**Young's modulus, elastic constant C11, band gap and transverse speed of sound of crystals of space group Fm-3m**

We calculated the Young's modulus, elastic constant C11, band gap and transverse speed of sound of 12 crystals of space group Fm-3m. The method was LDA. The program was SIESTA 5.4.2. The results are collected in the table below.

```json
[
  {"crystal": "Cs2CdPbF6", "Young's modulus (GPa)": 62, "C11 (GPa)": 132.8, "band gap (eV)": 3.596, "transverse speed of sound (km/s)": 1.927},
  {"crystal": "Ba2TiSnO6", "Young's modulus (GPa)": 282, "C11 (GPa)": 325.8, "band gap (eV)": 2.900, "transverse speed of sound (km/s)": 4.086},
  {"crystal": "TiSnPb2O6", "Young's modulus (GPa)": 179, "C11 (GPa)": 329.0, "band gap (eV)": 2.573, "transverse speed of sound (km/s)": 2.728},
  {"crystal": "Ba2CaMoO6", "Young's modulus (GPa)": 195, "C11 (GPa)": 275.8, "band gap (eV)": 2.042, "transverse speed of sound (km/s)": 3.601},
  {"crystal": "Sr2CaMoO6", "Young's modulus (GPa)": 152, "C11 (GPa)": 305.8, "band gap (eV)": 1.980, "transverse speed of sound (km/s)": 3.385},
  {"crystal": "KBa2BrO6", "Young's modulus (GPa)": 127, "C11 (GPa)": 209.1, "band gap (eV)": 1.387, "transverse speed of sound (km/s)": 2.957},
  {"crystal": "Sr2VAlO6", "Young's modulus (GPa)": 323, "C11 (GPa)": 343.4, "band gap (eV)": 1.272, "transverse speed of sound (km/s)": 4.901},
  {"crystal": "Cs2CdPbI6", "Young's modulus (GPa)": 25, "C11 (GPa)": 50.4, "band gap (eV)": 0.913, "transverse speed of sound (km/s)": 1.346},
  {"crystal": "K2InAgCl6", "Young's modulus (GPa)": 22, "C11 (GPa)": 71.6, "band gap (eV)": 0.620, "transverse speed of sound (km/s)": 1.556},
  {"crystal": "Ba2NaBrO6", "Young's modulus (GPa)": 162, "C11 (GPa)": 192.2, "band gap (eV)": 0.538, "transverse speed of sound (km/s)": 3.303},
  {"crystal": "Ba2LiBrO6", "Young's modulus (GPa)": 156, "C11 (GPa)": 160.0, "band gap (eV)": 0.229, "transverse speed of sound (km/s)": 3.199},
  {"crystal": "Li3In", "Young's modulus (GPa)": 51, "C11 (GPa)": 44.2, "band gap (eV)": 0.000, "transverse speed of sound (km/s)": 2.470}
]
```

There is a tendency in the table. Crystals with a higher Young's modulus generally show a higher transverse speed of sound. It holds for most crystals, but not necessarily for all. Not every crystal follows this trend. Compare TiSnPb2O6 with Sr2CaMoO6. TiSnPb2O6 has the higher Young's modulus of the two, 179 GPa against 152 GPa. Yet its transverse speed of sound is lower, 2.728 km/s against 3.385 km/s. The table contains 8 crystals that contain oxygen. For these, the mean transverse speed of sound comes to 3.520 km/s. For all others it comes to 1.825 km/s.

With LDA, calculated band gaps usually come out smaller than measured values.